Calculated maximum zone-centre phonon frequency without LO shift and c-axis product of resistivity and mean free path for crystals that contain niobium

We calculate the maximum zone-centre phonon frequency without LO shift and c-axis product of resistivity and mean free path of 10 crystals that contain niobium with r2SCAN, using the unnamed code, and collect the results below.

```
crystal,structure,"max. phonon at Γ, no LO shift (cm⁻¹)",c-axis product of resistivity and mean free path (×10⁻¹⁶ Ω m²)
Nb2CuRu,I4/mmm,246.60,8.681
NbAl2Ru3,P-3m1,328.66,17.061
NbAlCo2,P4/mmm,359.14,9.079
NbC,WC type,496.32,8.915
NbRuN2,P-6m2,539.30,6.102
NbAlC2,P-6m2,597.83,53.894
TaNbC2,P4/mmm,607.71,7.167
NbWSiC,P3m1,632.75,11.237
ZrNbN2,P-6m2,643.41,8.444
NbVCN,P3m1,688.74,10.505
```

NbAlC2 tops the table in c-axis product of resistivity and mean free path with 53.894 ×10⁻¹⁶ Ω m². NbRuN2 sits at the bottom with 6.102 ×10⁻¹⁶ Ω m². Across the table, the c-axis product of resistivity and mean free path and the maximum zone-centre phonon frequency without LO shift vary without a clear connection. Crystals that contain aluminium, 3 in all, average 26.678 ×10⁻¹⁶ Ω m² in c-axis product of resistivity and mean free path, against 8.722 ×10⁻¹⁶ Ω m² for the remainder.